Maximum zone-centre phonon frequency without LO shift, minimum optical phonon frequency and minimum direct gap of crystals of three elements

The table below lists the maximum zone-centre phonon frequency without LO shift, minimum optical phonon frequency and minimum direct gap of 14 crystals of three elements. All values were calculated with PBEsol+D3(BJ)-ATM using the unnamed plane-wave code.

| crystal | structure | max. phonon at Γ, no LO shift (cm⁻¹) | min. optical phonon at Γ (cm⁻¹) | minimum direct gap (eV) |
|---|---|---|---|---|
| YAlO3 | Imma | 775.77 | 117.33 | 4.360 |
| LiHO | P4/nmm | 3732.47 | 282.85 | 4.275 |
| YAlO3 | I4/mcm | 803.15 | −167.20 | 3.627 |
| ZrGeO4 | I-4m2 | 725.61 | 155.96 | 3.485 |
| YAlO3 | cubic perovskite | 811.77 | −62.40 | 3.420 |
| ZrTiO4 | I-4m2 | 666.68 | −126.38 | 2.565 |
| Al3AsP2 | P3m1 | 445.25 | 72.69 | 2.396 |
| SiCO4 | Cmmm | 997.94 | −668.96 | 2.313 |
| GeSiC2 | P-6m2 | 937.83 | 52.25 | 1.483 |
| Ga3AsP2 | P3m1 | 376.45 | 59.82 | 1.349 |
| Mg4TeSe3 | Pm-3m | 294.84 | 50.04 | 1.256 |
| GaInS2 | P-6m2 | 340.87 | 25.14 | 1.062 |
| MgSiAs2 | I-42d | 400.88 | 66.81 | 0.965 |
| In3AsP2 | P3m1 | 331.78 | 40.03 | 0.280 |

Crystals with a larger minimum direct gap tend to have a higher maximum zone-centre phonon frequency without LO shift as well. YAlO3 (Imma) and SiCO4 are one example that goes against this tendency. YAlO3 (Imma) has the larger minimum direct gap (4.360 eV against 2.313 eV), but its maximum zone-centre phonon frequency without LO shift is lower: 775.77 cm⁻¹ against 997.94 cm⁻¹. If we take the 7 crystals that contain oxygen, their mean minimum direct gap is 3.435 eV. For the remaining crystals it is 1.256 eV.

In the table of phonon frequencies, a negative value stands for an imaginary frequency. An imaginary frequency means that the structure is not stable in this form.